In the table, 7 crystals that contain vanadium are given with their net spin moment per atom, formation energy and degree of spin polarisation near the Fermi level, which were obtained from PBEsol calculations in VASP 6.6.1.

| crystal | structure | net moment per atom (μB) | formation energy (eV/atom) | degree of spin polarisation (%) |
|---|---|---|---|---|
| NaVS2 | P-3m1 | 0.5 | −1.04 | 98.0 |
| Ca2VPtO6 | C2/m | 0.1 | −2.23 | 88.1 |
| Na2VCS | P-6m2 | 0.2 | 0.15 | 28.2 |
| VAlO3 | R-3 | 0.4 | −2.70 | 99.7 |
| TiVSi | half-Heusler | 1.1 | 0.45 | 29.6 |
| SrVBi2 | I4/mmm | 0.7 | −0.23 | 44.0 |
| TiVO4 | Cmmm | 0.2 | −2.77 | 97.3 |

The formation energy of TiVSi, 0.45 eV/atom, is the highest value in the table. At the other end, −2.77 eV/atom is obtained for TiVO4. Crystals with a higher degree of spin polarisation near the Fermi level tend to have a lower formation energy. An exception is found for NaVS2 and Ca2VPtO6: the degree of spin polarisation near the Fermi level of NaVS2 is higher (98.0 % against 88.1 %), yet its formation energy is higher (−1.04 eV/atom against −2.23 eV/atom).